Calculated effective electron mass and effective hole mass are given here for 11 crystals that contain tellurium. The method is LDA, and the program is GPAW 26.7.0. Relaxation of the structures was done separately, with PBE. No calculation enters the mean atomic mass. It is fixed by the composition. These results say nothing about whether each crystal can be synthesized. Some of the crystals exist only on paper.

| crystal | structure | electron mass (mₑ) | hole mass (mₑ) | mean atomic mass (u) |
|---|---|---|---|---|
| Hf4Te3SO20 | Pm | 0.85 | 1.83 | 51.74 |
| Li2GeTeO6 | R3 | 0.56 | 2.07 | 31.01 |
| MgPbTeSe | P3m1 | 0.38 | 0.50 | 109.52 |
| Pb6TeSe4S | P-6m2 | 0.24 | 0.36 | 143.23 |
| Ga2TeS2 | P1 | 0.20 | 0.92 | 66.23 |
| Ga4Te5S | P1 | 0.13 | 0.62 | 94.90 |
| MgCdTeS | R3m | 0.11 | 0.21 | 74.09 |
| MgZn2CdTe3Se | Pm | 0.08 | 0.46 | 91.16 |
| ZnTe | wurtzite | 0.07 | 0.18 | 96.49 |
| Zn3Te2Se | Imm2 | 0.06 | 0.15 | 88.39 |
| ZnCdTe2 | P3m1 | 0.04 | 0.12 | 108.25 |

A larger effective hole mass mostly goes with a larger effective electron mass. This is a tendency, not a strict rule. One exception is Ga2TeS2. Its effective hole mass of 0.92 mₑ exceeds the 0.50 mₑ of MgPbTeSe. Its effective electron mass, 0.20 mₑ, is nevertheless smaller than the 0.38 mₑ of MgPbTeSe. Crystals that contain zinc number 4. Their effective hole mass averages 0.23 mₑ. The rest average 0.93 mₑ. The effective hole mass ranges from 0.12 mₑ for ZnCdTe2 to 2.07 mₑ for Li2GeTeO6.